Calculated distance to the site's neighbours and substitution energy of bismuth-doped crystals

For each of 14 bismuth-doped crystals, we calculated the distance to the site's neighbours and substitution energy with MACE-MPA-0, using MACE 0.3.16, and the results are collected in the table below.

| crystal | crystal structure | defect | mean distance to neighbours (Å) | substitution energy (eV) |
|---|---|---|---|---|
| SiO2 | P6_322 | Bi-doped, cell of 36 atoms | 2.1696 | 6.777 |
| TiMo3N4 | P-6m2 | Bi-doped, cell of 32 atoms | 2.4067 | 5.089 |
| TiTaO4 | Cmmm | Bi-doped, −1% biaxial strain in the (100) plane, cell of 24 atoms | 2.2723 | 4.471 |
| SiGe2SnO8 | Cmm2 | Bi-doped, cell of 24 atoms | 2.1664 | 3.326 |
| Si6GeC5 | Cm | Bi-doped, cell of 48 atoms | 2.5118 | 2.876 |
| GeO2 | P3_121 | Bi-doped, cell of 27 atoms | 2.1594 | 2.784 |
| ZnS | P6_3mc | Bi-doped, cell of 32 atoms | 2.6938 | 2.496 |
| Si5SnC6 | Cm | Bi-doped, cell of 48 atoms | 2.2288 | 2.250 |
| ZrTiP2Cl2 | – | Bi-doped, sheet, cell of 36 atoms | 2.9451 | 1.861 |
| HfTe2 | – | Bi-doped, sheet, cell of 36 atoms | 3.0488 | 1.639 |
| HgSe | zinc blende | Bi-doped, cell of 32 atoms | 2.8557 | 1.143 |
| Sn5C3 | P-43m | Bi-doped, cell of 32 atoms | 2.7540 | 0.776 |
| Mg2SnSe3 | Immm | Bi-doped, cell of 30 atoms | 2.9460 | 0.554 |
| Sb4Te4SeS | P1 | Bi-doped, cell of 30 atoms | 3.0523 | 0.416 |

Crystals with a larger distance to the site's neighbours tend to have a lower substitution energy, although the trend is not strict. Not every pair follows this pattern. Compare Bi-doped TiMo3N4 and Bi-doped GeO2: Bi-doped TiMo3N4 has the larger distance to the site's neighbours, 2.4067 Å to 2.1594 Å, and still its substitution energy, 5.089 eV, is higher than the 2.784 eV of Bi-doped GeO2. Taking the mean substitution energy of the 4 crystals that contain oxygen gives 4.340 eV, and the same mean for all the others gives 1.910 eV.

All defects considered here are neutral, and their energies refer to atoms exchanged with the pure elements.